# Results for oxygen interstitials: gap between filled and empty levels and maximum shift of a host atom

The following table contains the calculated gap between filled and empty levels and maximum shift of a host atom for 10 oxygen interstitials. All values were obtained with LDA in VASP 6.6.1.

| crystal | crystal structure | defect | gap between filled and empty levels (eV) | max. shift of a host atom (Å) |
|---|---|---|---|---|
| WO3 | P-42_1m | O interstitial, cell of 33 atoms | 0.10 | 0.04 |
| Si3N4 | P31c | O interstitial, cell of 29 atoms | 3.82 | 0.08 |
| Al2In2As3P | R3m | O interstitial, cell of 33 atoms | 0.69 | 0.43 |
| ZrSi5N8 | I-4 | O interstitial, cell of 29 atoms | 3.05 | 0.49 |
| InAlN2 | I-42d | O interstitial, cell of 33 atoms | 1.16 | 0.62 |
| MgZnO2 | R-3m | O interstitial, −1.6% biaxial strain in the (0001) plane, cell of 29 atoms | 2.74 | 0.63 |
| Al3InN4 | Pm-3m | O interstitial, cell of 33 atoms | 2.24 | 0.68 |
| AlSb | zinc blende | O interstitial, cell of 33 atoms | 0.00 | 0.70 |
| TiO2 | Pbcn | O interstitial, cell of 25 atoms | 2.39 | 0.80 |
| Sc2AlN3 | Cmcm | O interstitial, cell of 25 atoms | 0.28 | 2.50 |

The maximum shift of a host atom and the gap between filled and empty levels did not show any consistent trend with respect to each other in this set. A similar maximum shift of a host atom did not imply a similar gap between filled and empty levels: the O interstitial in InAlN2 (0.62 Å) and the O interstitial in MgZnO2 (0.63 Å) had values of gap between filled and empty levels of 1.16 eV and 2.74 eV, respectively.